### Table: density, volume per atom and minimum direct gap, crystals that contain tin

Below are 13 crystals that contain tin with their density, volume per atom and minimum direct gap. All values were calculated in GPAW at the r2SCAN level.

| crystal | density (g/cm³) | volume per atom (Å³) | minimum direct gap (eV) |
|---|---|---|---|
| CaSnB2O6 (R-3) | 4.2 | 11.006 | 5.20 |
| Ge4Sn3Te6Se (Cm) | 6.0 | 29.307 | 0.44 |
| Li2ZnSnS4 (Pc) | 3.2 | 21.465 | 2.75 |
| GeSnSeS3 (Ima2) | 4.5 | 22.569 | 0.48 |
| SrGaSnH (P3m1) | 5.2 | 22.115 | 0.94 |
| Si2GeSn (R3m) | 4.2 | 24.284 | 0.17 |
| SnC7 (P-43m) | 5.2 | 8.070 | 1.66 |
| ZnSnS2 (P-4m2) | 4.0 | 25.470 | 1.35 |
| BaSrSn2S6 (Imm2) | 4.4 | 24.972 | 0.30 |
| Ge3Sn2Se4S (Cm) | 5.4 | 24.804 | 0.16 |
| CaSnF6 (Fm-3m) | 3.0 | 18.706 | 6.76 |
| HfSnO3 (cubic perovskite) | 8.2 | 14.019 | 2.13 |
| NaLaHfSnO6 (I-4) | 7.1 | 13.073 | 4.85 |

The largest minimum direct gap in the table is that of CaSnF6 (6.76 eV), the smallest that of Ge3Sn2Se4S (0.16 eV). The minimum direct gap broadly runs against the volume per atom: a larger volume per atom usually comes with a smaller minimum direct gap.

Against the trend, CaSnF6 has a minimum direct gap of 6.76 eV, larger than the 1.66 eV of SnC7, even though its volume per atom of 18.706 Å³ is larger than the 8.070 Å³ of SnC7. Ge4Sn3Te6Se and Ge3Sn2Se4S likewise break the pattern. Although the volume per atom of Ge4Sn3Te6Se is larger (29.307 Å³ against 24.804 Å³), its minimum direct gap is larger (0.44 eV against 0.16 eV). Mean minimum direct gap: 0.31 eV for the 4 crystals that contain germanium, 2.88 eV for the rest.